**Calculated minimum direct gaps for crystals that contain oxygen**

The table holds calculated minimum direct gaps. It covers 14 crystals that contain oxygen. The calculations used PBE in SIESTA. The geometries come from an earlier relaxation with r2SCAN. The mean atomic mass is not a calculated result. It follows from the formula.

```
crystal	mean atomic mass (u)	minimum direct gap (eV)
YBO3 (cubic perovskite)	30	3.56
Mg4ZnCdO6 (Pm)	31	2.52
LaAl2AsO6 (R32)	36	1.16
La2YAl3O9 (P-3m1)	39	3.51
HfSiO4 (Cmmm)	45	1.76
LaTaSiGeO8 (I-4m2)	46	3.19
Sr2MgWO6 (Fm-3m)	48	2.92
CsLaNb2O7 (P4/mmm)	52	1.81
SrHfO3 (Cmcm)	63	4.00
HfWO5 (Pm)	63	1.00
ZrTi2Pb3O9 (Cmmm)	64	2.14
Zr2Pb4Sb2O13 (Imm2)	70	2.08
ZrSnPb2O6 (Fm-3m)	72	2.53
ZrHfPb2O6 (Fm-3m)	78	2.39
```

The minimum direct gap is largest for SrHfO3, 4.00 eV, and smallest for HfWO5, 1.00 eV. There is no clear link between the minimum direct gap and the mean atomic mass in these data. A close minimum direct gap does not imply a close mean atomic mass. For Mg4ZnCdO6 the values are 2.52 eV and 31 u. For ZrSnPb2O6 they are 2.53 eV and 72 u. A calculated result says nothing about synthesis. Some of these crystals are known only on paper.